Table lists 7 crystals of three elements with minimum optical phonon frequency and elastic constant C13, calculated with PBEsol+D3 in SIESTA.

| crystal | structure | min. optical phonon at Γ (cm⁻¹) | C13 (GPa) |
|---|---|---|---|
| LiInO2 | R-3m | 156.3 | 44.1 |
| SrMgSe2 | R-3m | 121.8 | 36.6 |
| As2Te2Se | R-3m | 60.8 | 38.0 |
| Mg3Te2S | I-4m2 | 45.8 | 43.3 |
| Rb4HCl3 | P4/mmm | 25.3 | 4.4 |
| In2SeS | P6_3mc | 23.5 | 20.2 |
| In2TeSe | P6_3mc | 20.4 | 18.6 |

Crystals with a higher minimum optical phonon frequency mostly have a higher elastic constant C13 as well. SrMgSe2 vs Mg3Te2S: the minimum optical phonon frequency of SrMgSe2 is higher (121.8 cm⁻¹ vs 45.8 cm⁻¹), its elastic constant C13 lower (36.6 GPa vs 43.3 GPa). Contrary to the trend. Range of elastic constant C13: from 4.4 GPa for Rb4HCl3 to 44.1 GPa for LiInO2.